# Crystals of space group I-4m2: calculated density and mean nearest-neighbour distance

Listed below are 13 crystals of space group I-4m2 together with their density and mean nearest-neighbour distance, as calculated with PET-MAD-S 1.6+D3(BJ) in UPET. Unlike the other columns, the mean atomic mass is not calculated but read off from the formula.

| crystal | density (g/cm³) | mean atomic mass (u) | mean nearest-neighbour distance (Å) |
|---|---|---|---|
| Ti3Pt3SiGe2 | 9.769 | 100.24 | 2.54 |
| CdHg4S5 | 6.983 | 107.51 | 2.55 |
| ZnCd2Te3 | 5.783 | 112.17 | 2.73 |
| Cd5TeSe4 | 5.654 | 100.55 | 2.66 |
| Ga3In2Sb5 | 5.654 | 104.76 | 2.69 |
| AlIn2Sb3 | 5.295 | 103.65 | 2.74 |
| Al2B3Sb5 | 5.246 | 69.52 | 2.38 |
| Al2Ga3Sb5 | 5.047 | 87.19 | 2.65 |
| In5AsP4 | 4.962 | 77.29 | 2.55 |
| Y2TeSe2 | 4.581 | 92.67 | 2.80 |
| MgScTe2I | 4.388 | 90.27 | 2.83 |
| Al3SbAs2 | 3.959 | 58.76 | 2.50 |
| TiSi4Sn3S16 | 3.089 | 42.89 | 2.25 |

There is a general tendency for the mean atomic mass to be higher where the density is higher. One exception is Ti3Pt3SiGe2: its density of 9.769 g/cm³ is higher than that of Ga3In2Sb5 (5.654 g/cm³), but its mean atomic mass, 100.24 u, is lower than the 104.76 u of Ga3In2Sb5. Although the atoms of Ga3In2Sb5 are heavier, it is the less dense of the two. The reason is that they take up more room: 30.769 Å³ per atom, against 17.039 Å³ for Ti3Pt3SiGe2. It is instructive to look at AlIn2Sb3 and Al2B3Sb5. Their density hardly differs (5.295 g/cm³, 5.246 g/cm³), but the mean atomic mass of AlIn2Sb3 is 103.65 u and that of Al2B3Sb5 is 69.52 u. Of the crystals in the table, Ti3Pt3SiGe2 has the highest density, at 9.769 g/cm³, and TiSi4Sn3S16 the lowest, at 3.089 g/cm³.